Table of longitudinal speed of sound, elastic constant C33 and Young's modulus for crystals that contain lanthanum

The table below lists the longitudinal speed of sound, elastic constant C33 and Young's modulus of 8 crystals that contain lanthanum, as calculated with MACE-MPA-0 in MACE 0.3.16.

```
crystal       structure  longitudinal speed of sound (km/s)  C33 (GPa)  Young's modulus (GPa)
LaInRh2Sn          I4mm                                3.13     109.89                   36.3
La2Se2S           P-6m2                                3.87     114.66                   36.5
LaYBr3Cl3           P-6                                3.26      70.31                   36.3
LaMg2Ge2          P-3m1                                4.25      68.32                   64.3
Ba2LaNbCu2O8     P4/mmm                                5.54     136.29                  152.3
LaSi6            P4/nbm                                5.78     148.46                   72.7
LaYAl2O6         P4/mmm                                7.82     338.55                  305.2
La2ReO5            P4/n                                5.15     188.34                  136.2
```

In general, a higher elastic constant C33 goes together with a higher Young's modulus. Not every pair follows this pattern. For LaInRh2Sn the elastic constant C33 is 109.89 GPa and for LaMg2Ge2 it is 68.32 GPa, so LaInRh2Sn has the higher elastic constant C33, yet the Young's modulus of LaInRh2Sn, 36.3 GPa, is lower than the 64.3 GPa of LaMg2Ge2. A mean elastic constant C33 of 221.06 GPa is found for the 3 crystals that contain oxygen, compared with 102.33 GPa for the rest.